# Point defects in crystals that contain zinc and their calculated maximum atomic spin moment and maximum gap near the Fermi level

The maximum atomic spin moment and maximum gap near the Fermi level given below for 9 point defects in crystals that contain zinc come from calculations with r2SCAN+D4 in the unnamed plane-wave code. The geometries used here come from earlier relaxations with r2SCAN.

```
crystal    crystal structure                                      defect  max. spin moment of an atom (μB)  max. gap near the Fermi level (eV)
Ba2ZnAsN              P2_1/m            N interstitial, cell of 31 atoms                             0.217                                0.62
Zn2CdO3               Cmc2_1                Cd vacancy, cell of 23 atoms                             0.481                                0.75
ZnAl2Se4                 I-4  Al vacancy (site 1 of 2), cell of 34 atoms                             0.243                                0.89
InGaZnO4                 R3m                  Hg-doped, cell of 28 atoms                             0.178                                1.14
Mg2Zn5O7                 R3m  Zn vacancy (site 3 of 5), cell of 41 atoms                             0.356                                1.48
Zn3Al2Se6                 R3                                    16.7% In                             0.229                                1.50
Mg2ZnO3                P-3m1                  Cu-doped, cell of 48 atoms                             0.620                                1.77
MgZnO2                  C2/m  Zn vacancy (site 1 of 2), cell of 23 atoms                             0.230                                3.04
MgZn3F8                 Immm  Zn vacancy (site 1 of 2), cell of 35 atoms                             0.229                                5.21
```

Across this set, knowing the maximum atomic spin moment of a crystal says little about its maximum gap near the Fermi level. The largest maximum atomic spin moment in the table belongs to Cu-doped Mg2ZnO3, at 0.620 μB, while Hg-doped InGaZnO4 has the smallest, at 0.178 μB.